**Calculated density of states near the Fermi level and Fermi velocity of crystals of space group I4/mmm that contain nickel**

For 11 crystals of space group I4/mmm that contain nickel we collect here the density of states near the Fermi level and Fermi velocity, obtained from calculations with PBEsol in Quantum ESPRESSO. Only the mean atomic mass is not a calculated quantity here. It is determined by the chemical formula.

| crystal | DOS within 0.2 eV of the Fermi level (states/eV per atom) | mean atomic mass (u) | mean Fermi velocity (×10⁵ m/s) |
|---|---|---|---|
| NiCuIr2 | 1.35 | 127 | 2.873 |
| TaIn2Ni | 1.35 | 117 | 2.035 |
| Ni2Pt | 1.57 | 104 | 2.910 |
| TaGa2Ni | 1.15 | 95 | 2.276 |
| TaAl2Ni | 0.83 | 73 | 2.661 |
| MnGaNi2 | 0.44 | 61 | 4.510 |
| Ni2Cu | 1.40 | 60 | 2.288 |
| Ni3Cu | 1.25 | 60 | 2.144 |
| VNi3 | 0.66 | 57 | 2.737 |
| Ni2Si | 0.41 | 48 | 6.432 |
| Al2Ni | 0.27 | 38 | 7.847 |

- The density of states near the Fermi level is highest for Ni2Pt (1.57 states/eV per atom) and lowest for Al2Ni (0.27 states/eV per atom).
- The mean atomic mass and the density of states near the Fermi level broadly go together: where the mean atomic mass is higher, the density of states near the Fermi level is usually higher as well.
- The tendency breaks down for TaGa2Ni and Ni2Cu: TaGa2Ni has the higher mean atomic mass of the two (95 u against 60 u), yet its density of states near the Fermi level (1.15 states/eV per atom) is lower than that of Ni2Cu (1.40 states/eV per atom).
- A further exception involves NiCuIr2 and Ni2Pt: NiCuIr2 has the higher mean atomic mass (127 u against 104 u), yet its density of states near the Fermi level is lower than that of Ni2Pt (1.35 states/eV per atom against 1.57 states/eV per atom).
- It is instructive to look at MnGaNi2 and Ni2Cu. Their mean atomic mass hardly differs (61 u, 60 u), but the density of states near the Fermi level of MnGaNi2 is 0.44 states/eV per atom and that of Ni2Cu is 1.40 states/eV per atom.
- In the series TaAl2Ni 0.83 states/eV per atom, TaGa2Ni 1.15 states/eV per atom, TaIn2Ni 1.35 states/eV per atom, only one element changes, moving down a group of the periodic table, and the density of states near the Fermi level rises at every step.